**Table of mean nearest-neighbour distance and density for crystals of three elements**

The table below lists the mean nearest-neighbour distance and density of 11 crystals of three elements, as calculated with PET-OMAD-S+D3(BJ) in UPET 0.3.1. The mean atomic mass in the table is not a calculated result but follows from the chemical formula.

```
crystal          mean nearest-neighbour distance (Å)  density (g/cm³)  mean atomic mass (u)
Sb2Te2Se (R-3m)                                2.955             6.85                115.54
WSeS (P3m1)                                    2.440             9.25                 98.29
Ga2AsP (R3m)                                   2.354             4.91                 61.34
Zn2SeS (P-4m2)                                 2.334             4.99                 60.45
WMoO4 (Cm)                                     2.013             8.50                 57.30
SrClF (P4/nmm)                                 2.636             4.23                 47.36
SrCaO2 (P-6m2)                                 2.423             4.56                 39.92
SrTiO3 (I4/mcm)                                2.068             5.30                 36.70
Si3GeO8 (Pmmm)                                 1.779             4.84                 23.74
AlBN2 (Pmc2_1)                                 1.648             3.44                 16.45
LiHO (P4/nmm)                                  1.291             1.63                  7.98
```

The mean nearest-neighbour distances range from 1.291 Å for LiHO to 2.955 Å for Sb2Te2Se. When the crystals are compared in pairs, the one with the higher mean atomic mass usually also has the larger mean nearest-neighbour distance. A counterexample is Ga2AsP, whose mean atomic mass (61.34 u) is higher than that of SrClF (47.36 u) but whose mean nearest-neighbour distance (2.354 Å) is smaller than the value for SrClF (2.636 Å).